### Computed distance to the site's neighbours and change in volume per atom of point defects in crystals that contain platinum

This entry collects distance to the site's neighbours and change in volume per atom of 13 point defects in crystals that contain platinum, each obtained with PET-MAD-S 1.6 in UPET 0.3.1.

| crystal | crystal structure | defect | mean distance to neighbours (Å) | change in volume (%) |
|---|---|---|---|---|
| PtBi | NiAs type | 12.5% Sn | 2.79 | -1.5 |
| In2Pt | antifluorite | 3.85% Ga | 2.66 | -0.8 |
| GaPt6Sn | P4/mmm | As-doped, cell of 32 atoms | 2.82 | 0.1 |
| K2PtC2 | P-3m1 | 16.7% Au, +2% biaxial strain in the (0001) plane | 1.99 | 0.1 |
| PdPt3Si2Ge2 | Pm | 12.5% As | 2.62 | 0.9 |
| PtRhRu2 | Pmm2 | 6.25% Au | 2.76 | 0.9 |
| Y3Pt4 | R-3 | In-doped, cell of 28 atoms | 2.98 | 1.2 |
| Ti3PtSi4 | Pm | 25% Al | 2.69 | 1.3 |
| Ni3PtSi4 | Pm | 8.33% Pd | 2.60 | 1.5 |
| NiPtSi2 | Pmn2_1 | 6.25% In | 2.68 | 2.0 |
| PtSi | Pnma | 25% Ag | 2.74 | 2.5 |
| PdPtTe2 | Pmmm | 25% Ag | 2.74 | 2.6 |
| PdPtSiGe | Pmn2_1 | 12.5% Bi | 2.84 | 3.4 |

Among these crystals, the largest change in volume per atom belongs to PdPtSiGe with 12.5% Bi and the smallest change in volume per atom to PtBi with 12.5% Sn. In this set, distances to the site's neighbours and changes in volume per atom vary without any clear connection.

Averaged over the 3 crystals that contain palladium, the change in volume per atom is 2.3 %, compared with 0.7 % for the rest. Similar distances to the site's neighbours (2.79 Å for PtBi with 12.5% Sn, 2.76 Å for PtRhRu2 with 6.25% Au) come here with clearly different changes in volume per atom, -1.5 % and 0.9 %.